This section reports the maximum gap near the Fermi level and outward shift of the neighbours of 14 point defects in crystals that contain gallium. The values were computed at the PBEsol level using Quantum ESPRESSO 7.5.

<table>
<tr><th>crystal</th><th>crystal structure</th><th>defect</th><th>max. gap near the Fermi level (eV)</th><th>mean outward shift of neighbours (Å)</th></tr>
<tr><td>Ga5InN6</td><td>P3m1</td><td>N vacancy (site 1 of 6), cell of 35 atoms</td><td>1.0</td><td>-0.074</td></tr>
<tr><td>GaAgO2</td><td>R-3m</td><td>Ga-on-Ag antisite, cell of 28 atoms</td><td>0.8</td><td>0.043</td></tr>
<tr><td>GaAs</td><td>wurtzite</td><td>Ga vacancy, cell of 35 atoms</td><td>0.4</td><td>-0.234</td></tr>
<tr><td>Al3GaO6</td><td>R3</td><td>Ga vacancy, cell of 39 atoms</td><td>4.6</td><td>0.128</td></tr>
<tr><td>Y2VGaO7</td><td>Cm</td><td>O vacancy (site 1 of 5), cell of 32 atoms</td><td>2.3</td><td>-0.004</td></tr>
<tr><td>GaInN2</td><td>R3m</td><td>N vacancy (next to 3 Ga and 1 In), cell of 27 atoms</td><td>1.4</td><td>0.048</td></tr>
<tr><td>Ga2InN3</td><td>P3m1</td><td>Ga-on-N antisite (site 1 of 6), cell of 36 atoms</td><td>0.5</td><td>0.351</td></tr>
<tr><td>GaCuO2</td><td>P6_3/mmc</td><td>Ga vacancy, cell of 31 atoms</td><td>1.1</td><td>0.119</td></tr>
<tr><td>Ga4GeO8</td><td>C2/m</td><td>O vacancy (next to 4 Ga), cell of 25 atoms</td><td>1.8</td><td>-0.066</td></tr>
<tr><td>Al4Ga2As5P</td><td>Cm</td><td>As-on-Al antisite (site 4 of 4), cell of 36 atoms</td><td>0.2</td><td>0.128</td></tr>
<tr><td>AlGa2P3</td><td>P3m1</td><td>P-on-Ga antisite (site 1 of 2), cell of 24 atoms</td><td>0.2</td><td>-0.032</td></tr>
<tr><td>Sc3GaIn4N8</td><td>P3m1</td><td>In-on-Sc antisite (site 2 of 3), cell of 48 atoms</td><td>0.8</td><td>0.071</td></tr>
<tr><td>Ga2B3N5</td><td>Cm</td><td>N vacancy (site 5 of 5), cell of 29 atoms</td><td>1.5</td><td>0.201</td></tr>
<tr><td>Al2Ga2As3P</td><td>Cm</td><td>As-on-P antisite, cell of 32 atoms</td><td>1.0</td><td>0.068</td></tr>
</table>

The outward shift of the neighbours ranges from -0.234 Å for the Ga vacancy in GaAs to 0.351 Å for the Ga-on-N antisite in Ga2InN3. No clear trend connects the outward shift of the neighbours with the maximum gap near the Fermi level here.